The table below lists the defect formation energy, maximum atomic spin moment and maximum gap near the Fermi level of 13 copper interstitials, calculated at the PBE level with Quantum ESPRESSO.

| crystal | crystal structure | defect | defect formation energy (eV) | max. spin moment of an atom (μB) | max. gap near the Fermi level (eV) |
|---|---|---|---|---|---|
| ZrHf3O8 | I-42m | Cu interstitial, cell of 25 atoms | 5.51 | 0.100 | 2.37 |
| Zr3HfO8 | Pmm2 | Cu interstitial, cell of 25 atoms | 5.29 | 0.070 | 2.30 |
| CaF2 | I4/mmm | Cu interstitial, +1% biaxial strain in the (001) plane, cell of 25 atoms | 5.15 | 0.256 | 1.82 |
| Rb3NaMg4F12 | Im-3m | Cu interstitial, cell of 41 atoms | 4.94 | 0.181 | 1.50 |
| Zr2HfTiO8 | I-4 | Cu interstitial, cell of 25 atoms | 4.44 | 0.317 | 2.10 |
| Ba2HfO4 | I4/mmm | Cu interstitial, cell of 36 atoms | 4.31 | 0.066 | 1.46 |
| ScAlN2 | P3m1 | Cu interstitial, cell of 37 atoms | 4.06 | 0.058 | 1.98 |
| YNbO4 | P2_1 | Cu interstitial, cell of 25 atoms | 3.36 | 0.174 | 1.66 |
| CsI | CsCl type | Cu interstitial, cell of 33 atoms | 2.97 | 0.230 | 2.19 |
| NaLiTaNbO6 | C2 | Cu interstitial, cell of 31 atoms | 2.75 | 0.161 | 2.06 |
| ScHF2 | P4/mmm | Cu interstitial, cell of 33 atoms | 2.11 | 0.090 | 2.77 |
| KTlI2 | P4/mmm | Cu interstitial, cell of 33 atoms | 2.10 | 0.124 | 1.92 |
| FeAgMo2O8 | P2 | Cu interstitial, cell of 25 atoms | 1.21 | 3.420 | 0.27 |

Of all entries, the Cu interstitial in ZrHf3O8 shows the highest defect formation energy, 5.51 eV, and the Cu interstitial in FeAgMo2O8 the lowest, 1.21 eV. No systematic connection between the defect formation energy and the maximum gap near the Fermi level is apparent in these data. The 3 crystals that contain zirconium have a mean defect formation energy of 5.08 eV, while the remaining ones average 3.30 eV.